Shear modulus and lattice parameter a for crystals of the CsCl type that contain gold

The table lists shear modulus and lattice parameter a for 7 crystals of the CsCl type that contain gold. I calculated all values with PBE in GPAW 26.7.0.

```
crystal	shear modulus (GPa)	a (Å)
LuAu	38.7	3.536
TiAu	36.0	3.276
YAu	33.1	3.604
MgAu	30.7	3.306
AuPt	29.8	3.234
ZnAu	20.0	3.189
LiAu	11.8	3.137
```

The shear modulus and the lattice parameter a tend to rise together in this table. Compare LuAu and YAu. The shear modulus of LuAu is higher (38.7 GPa against 33.1 GPa), but its lattice parameter a, 3.536 Å, is smaller than that of YAu, 3.604 Å. The lattice parameter a is largest for YAu, with 3.604 Å, and smallest for LiAu, with 3.137 Å.